**Calculated maximum shift of a host atom and outward shift of the neighbours for a set of potassium vacancies**

I calculated the maximum shift of a host atom and outward shift of the neighbours of 10 potassium vacancies with SevenNet-0+D3(BJ) in SevenNet 0.13.0. The results are in the table.

```
crystal    crystal structure                                      defect  max. shift of a host atom (Å)  mean outward shift of neighbours (Å)
KTaO3       cubic perovskite                 K vacancy, cell of 34 atoms                           0.03                                  0.02
KMgF3       cubic perovskite                 K vacancy, cell of 39 atoms                           0.06                                  0.06
K2NaAlF6               Fm-3m                 K vacancy, cell of 39 atoms                           0.10                                  0.07
KCdSb                 P4/nmm                 K vacancy, cell of 23 atoms                           0.11                                 −0.02
K2GeF6                 P-3m1                 K vacancy, cell of 26 atoms                           0.16                                  0.04
K4PtGeF12              P-3m1   K vacancy (site 2 of 2), cell of 35 atoms                           0.19                                  0.05
K2AlF5                P4/mmm                 K vacancy, cell of 31 atoms                           0.19                                  0.07
KH                 rock salt                 K vacancy, cell of 31 atoms                           0.26                                  0.26
CsKF2                 P4/mmm                 K vacancy, cell of 31 atoms                           0.32                                  0.30
K4Br2O                I4/mmm  K vacancy (14-fold site), cell of 34 atoms                           0.36                                  0.08
```

The maximum shift of a host atom ranges from 0.03 Å for the K vacancy in KTaO3 to 0.36 Å for the K vacancy in K4Br2O. On the whole, the maximum shift of a host atom is larger where the outward shift of the neighbours is larger. Compare the K vacancy in K2NaAlF6 with the K vacancy in K4PtGeF12: outward shift of the neighbours 0.07 Å against 0.05 Å, maximum shift of a host atom 0.10 Å against 0.19 Å. The outward shift of the neighbours of the K vacancy in K2NaAlF6 is larger, and still its maximum shift of a host atom is smaller.